# Computed defect formation energy and outward shift of the neighbours of selected point defects in crystals that contain yttrium

For each of 8 point defects in crystals that contain yttrium, the table lists the defect formation energy and outward shift of the neighbours. These are computed values, obtained with PBE as implemented in CP2K.

```
crystal   crystal structure                                                                        defect  defect formation energy (eV)  mean outward shift of neighbours (Å)
YAuO2              P6_3/mmc  Y-on-Au antisite, −1.5% biaxial strain in the (0001) plane, cell of 32 atoms                          -2.6                                  0.09
YAuSn          half-Heusler                                           Sn-on-Au antisite, cell of 24 atoms                           3.1                                  0.12
YS                rock salt                                                   Y vacancy, cell of 31 atoms                           1.2                                 -0.02
LiYS2                  R-3m                                                  Li vacancy, cell of 27 atoms                           3.5                                  0.08
YPtBi          half-Heusler                                            Pt-on-Y antisite, cell of 24 atoms                           4.5                                 -0.08
YHSe                  P-6m2                                                  Se vacancy, cell of 23 atoms                           4.1                                 -0.04
LaY2ScO6                 R3                              Sc-on-Y antisite (site 2 of 2), cell of 40 atoms                          -0.1                                 -0.10
La2LuYO6               P3m1                            O vacancy (next to 3 La and 1 Y), cell of 29 atoms                           6.5                                  0.00
```

The largest outward shift of the neighbours in the table belongs to the Sn-on-Au antisite in YAuSn, at 0.12 Å. The smallest belongs to the Sc-on-Y antisite in LaY2ScO6, at -0.10 Å. For this set of crystals, the outward shift of the neighbours and the defect formation energy appear to vary independently of each other.